### Calculated effective electron mass, mean nearest-neighbour distance, effective hole mass and band gap for crystals that contain bromine

VASP calculations at the revTPSS level gave the effective electron mass, mean nearest-neighbour distance, effective hole mass and band gap of the 7 crystals that contain bromine listed here.

| crystal | structure | electron mass (mₑ) | mean nearest-neighbour distance (Å) | hole mass (mₑ) | band gap (eV) |
|---|---|---|---|---|---|
| RbBr | rock salt | 0.400 | 3.503 | 1.6 | 4.7 |
| NaBr | rock salt | 0.326 | 2.996 | 1.0 | 4.5 |
| Ca2PBr | P-6m2 | 0.304 | 2.883 | 0.9 | 1.5 |
| CuBr | zinc blende | 0.149 | 2.455 | 0.5 | 0.6 |
| RbPbI2Br | Pmmm | 0.524 | 3.305 | 0.4 | 2.3 |
| CsAuBr3 | I4/mmm | 0.182 | 2.767 | 0.2 | 0.6 |
| Tl3SbBr6 | Fm-3m | 0.184 | 3.087 | 0.1 | 1.0 |

Crystals with a larger band gap mostly have a larger effective electron mass. One exception: RbBr has a larger band gap than RbPbI2Br (4.7 eV against 2.3 eV), while its effective electron mass is smaller (0.400 mₑ against 0.524 mₑ).